We used UPET with PET-OMAD-S+D3(BJ) to calculate the volume per atom, bulk modulus and elastic constant C11 of 17 crystals of four elements. The table shows what came out.

```
crystal,volume per atom (Å³),bulk modulus (GPa),C11 (GPa)
Al2GaSbAs2 (I-4m2),24.068,64.00,112
Cs2Sn2Br3Cl3 (P4mm),34.416,24.46,61
Mg4AsBr3Cl2 (P-62m),25.206,35.45,47
Y2Al3In3N8 (R-3m),11.119,198.56,345
YGaIn4N6 (P-3m1),12.071,181.89,299
GaInB2N4 (P-42m),9.031,239.73,349
BiSbTe2S (R3m),27.851,49.27,86
In5SbAs2P2 (I-4m2),27.354,59.39,97
YScGaN3 (P3m1),11.298,194.59,349
Sc2AlGa2N5 (R3m),9.664,229.18,457
Al4GaInN6 (R3),11.170,188.47,331
YAl2InN4 (R3m),10.594,200.05,395
GaBAsN (P-6m2),15.315,80.85,376
YSc2InN4 (P4mm),12.062,192.05,386
Mg2ZnCdTe4 (P3m1),30.946,42.70,61
BiSb3Te2Se4 (R3m),26.837,48.50,77
Rb2LuAgI6 (Fm-3m),38.540,23.70,36
```

When we compare the bulk modulus with the volume per atom, we see that a higher bulk modulus usually comes with a smaller volume per atom. This does not hold for BiSbTe2S and Mg4AsBr3Cl2, though: the bulk modulus of BiSbTe2S is higher (49.27 GPa compared with 35.45 GPa), yet its volume per atom is larger than that of Mg4AsBr3Cl2 (27.851 Å³ compared with 25.206 Å³). Of all the crystals in the table, GaInB2N4 has the highest bulk modulus (239.73 GPa) and Rb2LuAgI6 the lowest (23.70 GPa). The 9 crystals that contain nitrogen have a mean bulk modulus of 189.49 GPa, compared with 43.43 GPa for the others.